Using WC as implemented in PySCF, the minimum direct gaps were calculated for 7 crystals that contain arsenic. The results are shown below. These calculations start from structures that had already been relaxed with PBE. Keep in mind that the mean atomic mass needs no calculation of this kind, since the formula alone fixes it.

<table>
<tr><th>crystal</th><th>mean atomic mass (u)</th><th>minimum direct gap (eV)</th></tr>
<tr><td>Al2AsP (R3m)</td><td>40.0</td><td>2.0</td></tr>
<tr><td>Al3As2P (I-4m2)</td><td>43.6</td><td>1.8</td></tr>
<tr><td>AlAs (zinc blende)</td><td>51.0</td><td>1.7</td></tr>
<tr><td>Al6GaBAs8 (P-42m)</td><td>52.6</td><td>1.0</td></tr>
<tr><td>GaAlAs2 (P-4m2)</td><td>61.6</td><td>0.8</td></tr>
<tr><td>Al4SbAsP2 (Pmm2)</td><td>45.8</td><td>0.6</td></tr>
<tr><td>AlIn3As2P2 (Amm2)</td><td>72.9</td><td>0.3</td></tr>
</table>

The largest minimum direct gap in the table is that of Al2AsP, at 2.0 eV. At the other end stands AlIn3As2P2, with 0.3 eV. Crystals with a larger minimum direct gap mostly have a lower mean atomic mass. A case that runs against it is Al6GaBAs8, whose minimum direct gap of 1.0 eV exceeds the 0.6 eV of Al4SbAsP2, while its mean atomic mass of 52.6 u is higher than the value for Al4SbAsP2, 45.8 u.